This table covers 11 films with (100) faces. For each crystal it gives the mean nearest-neighbour distance and surface energy. The values come from calculations with PET-OMat-S, run in UPET.

| crystal | crystal structure | film | mean nearest-neighbour distance (Å) | surface energy (J/m²) |
|---|---|---|---|---|
| GaAlN2(100) | Pmn2_1 | 4.8 Å | 1.8501 | 2.021 |
| NbVN2(100) | Imm2 | 5.7 Å | 2.0158 | 2.619 |
| ScTaB2(100) | Pmn2_1 | 9.4 Å | 2.0738 | 2.605 |
| ZrHf3N4(100) | Imm2 | 7.8 Å | 2.1497 | 1.930 |
| TaNbC2(100) | C2/m | 11.1 Å | 2.1725 | 1.173 |
| YNi2P2(100) | I4/mmm | 7.7 Å | 2.3406 | 1.400 |
| Ni3Sb(100) | Pmmn | 4.2 Å | 2.5226 | 1.157 |
| AlGa2Sb2As(100) | Imm2 | 8.6 Å | 2.5805 | 0.499 |
| TaAs2(100) | C2/m | 4.1 Å | 2.6170 | 0.886 |
| VAl3(100) | I4/mmm | 5.6 Å | 2.6551 | 1.841 |
| AlGa(100) | Aem2 | 9.1 Å | 2.6568 | 0.653 |

The surface energy ranges from 0.499 J/m² for AlGa2Sb2As(100) to 2.619 J/m² for NbVN2(100). The table shows a tendency. The surface energy mostly falls as the mean nearest-neighbour distance grows. VAl3(100) and Ni3Sb(100) go against this tendency. The mean nearest-neighbour distance of VAl3(100) is larger, at 2.6551 Å against 2.5226 Å. Yet its surface energy is higher, at 1.841 J/m² against 1.157 J/m². 3 crystals in the table contain nitrogen. Their mean surface energy is 2.190 J/m². The mean for the other crystals is 1.277 J/m². VAl3(100) and AlGa(100) have nearly the same mean nearest-neighbour distance, 2.6551 Å and 2.6568 Å. Their surface energy differs clearly, with 1.841 J/m² against 0.653 J/m².